**Electron affinity, ionisation energy and band gap, calculated for films with (11-20) faces that contain nitrogen**

We calculated electron affinity, ionisation energy and band gap for 10 films with (11-20) faces that contain nitrogen with PBEsol, running VASP. The values follow. Before these calculations, all structures had been relaxed with PBE.

```
crystal          crystal structure    film  electron affinity (eV)  ionisation energy (eV)  band gap (eV)
B2PN(11-20)                    R3m   8.7 Å                     4.7                    4.86            0.2
InN(11-20)                wurtzite   5.4 Å                     4.9                    5.25            0.4
ScInN2(11-20)                 R-3m   9.9 Å                     4.0                    4.33            0.4
Al2PN(11-20)                   R3m   8.7 Å                     4.3                    5.04            0.7
Ga2PN(11-20)                  P3m1   7.1 Å                     4.4                    5.38            1.0
YAl2InN4(11-20)               P3m1   8.5 Å                     3.1                    4.43            1.3
YAlN2(11-20)                   R3m   3.4 Å                     2.0                    3.33            1.3
ScAlN2(11-20)                 P3m1   6.7 Å                     2.2                    4.43            2.2
AlN(11-20)                wurtzite   7.8 Å                     3.1                    5.72            2.6
BN(11-20)                 wurtzite  12.8 Å                     2.8                    6.75            4.0
```

The electron affinity is largest for InN(11-20) and smallest for YAlN2(11-20). Where the band gap is larger, the electron affinity is mostly smaller. The tendency fails for AlN(11-20) and YAlN2(11-20): band gap 2.6 eV against 1.3 eV, electron affinity 3.1 eV against 2.0 eV. The crystal with the larger band gap, AlN(11-20), has the larger electron affinity. Ga2PN(11-20) and ScInN2(11-20) are also an exception: Ga2PN(11-20) has the larger band gap (1.0 eV against 0.4 eV), yet its electron affinity is larger (4.4 eV against 4.0 eV). Averaged over the 3 crystals that contain phosphorus, the electron affinity is 4.5 eV, against 3.2 eV for the rest.